In this round I calculated density of states near the Fermi level and maximum atomic spin moment for 8 point defects in crystals that contain cobalt using VASP with LDA, and I list the values here. The starting point was a set of structures relaxed earlier with r2SCAN.

<table>
<tr><th>crystal</th><th>crystal structure</th><th>defect</th><th>DOS within 0.4 eV of the Fermi level (states/eV per atom)</th><th>max. spin moment of an atom (μB)</th></tr>
<tr><td>MnGaCo2</td><td>Heusler</td><td>Ni-doped, cell of 32 atoms</td><td>0.7</td><td>2.67</td></tr>
<tr><td>FeCo2Si</td><td>Heusler</td><td>Ge-doped, cell of 32 atoms</td><td>1.3</td><td>2.59</td></tr>
<tr><td>CoPt</td><td>P4/mmm</td><td>Ru-doped, cell of 32 atoms</td><td>1.3</td><td>1.87</td></tr>
<tr><td>AlCo</td><td>CsCl type</td><td>Co-on-Al antisite, cell of 32 atoms</td><td>0.6</td><td>1.38</td></tr>
<tr><td>TaCo4Ir</td><td>F-43m</td><td>Ir vacancy, cell of 23 atoms</td><td>1.5</td><td>1.09</td></tr>
<tr><td>CoCuSn4</td><td>P4/mmm</td><td>Mn-doped, cell of 24 atoms</td><td>0.5</td><td>2.51</td></tr>
<tr><td>CaCo2P2</td><td>I4/mmm</td><td>Ca vacancy, cell of 24 atoms</td><td>0.7</td><td>0.47</td></tr>
<tr><td>Co</td><td>fcc</td><td>In-doped, cell of 27 atoms</td><td>1.2</td><td>1.65</td></tr>
</table>

I see no clear relation between density of states near the Fermi level and maximum atomic spin moment in this table.